**Density, band gap and bulk modulus of crystals of space group P-42m**

For 9 crystals of space group P-42m, the table gives the density, band gap and bulk modulus as calculated in VASP at the PBEsol level.

<table>
<tr><th>crystal</th><th>density (g/cm³)</th><th>band gap (eV)</th><th>bulk modulus (GPa)</th></tr>
<tr><td>Al2HgTe4</td><td>5.72</td><td>0.81</td><td>33.58</td></tr>
<tr><td>Ga4Sb2AsP</td><td>5.26</td><td>0.00</td><td>61.58</td></tr>
<tr><td>AlGa2InAs4</td><td>5.01</td><td>0.43</td><td>66.01</td></tr>
<tr><td>Al2GaInSb4</td><td>4.96</td><td>0.30</td><td>50.47</td></tr>
<tr><td>Al2GaBAs4</td><td>4.44</td><td>0.49</td><td>82.60</td></tr>
<tr><td>Si5Sn2C</td><td>4.04</td><td>0.00</td><td>85.15</td></tr>
<tr><td>LiNbAg2S4</td><td>3.51</td><td>1.48</td><td>21.15</td></tr>
<tr><td>Si5Ge2C</td><td>3.50</td><td>0.00</td><td>103.50</td></tr>
<tr><td>Si5GeC2</td><td>3.34</td><td>0.00</td><td>126.61</td></tr>
</table>

The 3 crystals that contain carbon have a mean band gap of 0.00 eV, the others a mean of 0.58 eV. There is a tendency for the band gap to be smaller when the bulk modulus is higher. Al2GaBAs4 and Ga4Sb2AsP go against this tendency. Al2GaBAs4 has the higher bulk modulus (82.60 GPa against 61.58 GPa), yet its band gap is larger: 0.49 eV against 0.00 eV.